The table lists density of states near the Fermi level and maximum atomic spin moment for 12 iron-doped crystals. All values were calculated with r2SCAN in the unnamed code. Before these calculations, the structures had been relaxed with PBEsol.

```
crystal,crystal structure,defect,DOS within 0.4 eV of the Fermi level (states/eV per atom),max. spin moment of an atom (μB)
Cu3Sn,P6_3/mmc,"Fe-doped, cell of 24 atoms",0.286,2.74
Zr2W2C3,R3m,"Fe-doped, cell of 28 atoms",0.356,2.56
ZnCu7,P2/m,"Fe-doped, cell of 32 atoms",0.326,2.78
Ni4CuAuSn2,R-3m,"Fe-doped, cell of 32 atoms",0.517,2.57
Al3Cu2Ru,Pmma,"Fe-doped, cell of 24 atoms",0.291,3.06
TaW5Mo2,Pm,"Fe-doped, cell of 32 atoms",0.442,2.72
CoRh,WC type,"Fe-doped, cell of 36 atoms",0.823,3.21
LiCo2,P6_3/mmc,"Fe-doped, cell of 36 atoms",0.643,2.87
Sr2CrO4,I4/mmm,"Fe-doped, cell of 35 atoms",0.327,3.12
Co,hcp,"Fe-doped, cell of 36 atoms",0.804,2.82
Al4CoCu2Ir,Cmm2,"Fe-doped, cell of 32 atoms",0.145,2.18
Ru6WMo,P-6m2,"Fe-doped, cell of 24 atoms",0.882,2.65
```

The largest maximum atomic spin moment in the table belongs to Fe-doped CoRh. The smallest belongs to Fe-doped Al4CoCu2Ir. There is no clear link between density of states near the Fermi level and maximum atomic spin moment in these data.